### The minimum direct gap and electron affinity of films that contain sulfur

The table below lists the minimum direct gap and electron affinity of 10 films that contain sulfur, all calculated with r2SCAN+rVV10 in VASP. The crystal structures used here had been relaxed beforehand with r2SCAN.

```
crystal,crystal structure,film,minimum direct gap (eV),electron affinity (eV)
HgS(110),zinc blende,12.5 Å,0.686,5.09
Cd2HgTe2S(010),Imm2,6.7 Å,1.020,4.39
GeSnSeS(11-20),R3m,6.0 Å,1.413,4.17
TlS(100),I4/mcm,3.8 Å,1.581,4.35
KHgS(001),C2/m,7.1 Å,1.599,1.84
AlGaS3(010),Cc,12.8 Å,2.538,4.17
MgBeHgS3(11-20),P3m1,3.9 Å,2.839,3.33
CsLuS2(11-20),R-3m,7.9 Å,2.844,1.59
ZnS(110),zinc blende,9.5 Å,2.896,3.39
KInS2(11-20),R-3m,7.9 Å,2.989,2.55
```

Among all entries, the largest minimum direct gap is found for KInS2(11-20) and the smallest minimum direct gap for HgS(110), with values of 2.989 eV and 0.686 eV respectively. Sorting the crystals by electron affinity reveals a general tendency for the minimum direct gap to be smaller where the electron affinity is larger.

A counterexample is provided by ZnS(110), whose electron affinity of 3.39 eV is larger than the 1.84 eV of KHgS(001), while its minimum direct gap of 2.896 eV is larger than that of KHgS(001), which is 1.599 eV. A further exception is found in KInS2(11-20) and CsLuS2(11-20). With 2.55 eV, KInS2(11-20) has a larger electron affinity than CsLuS2(11-20), which has 1.59 eV, but the minimum direct gap of KInS2(11-20), 2.989 eV, is larger than the 2.844 eV of CsLuS2(11-20). The 4 crystals that contain mercury have a mean minimum direct gap of 1.536 eV, while the mean for the remaining crystals is 2.377 eV.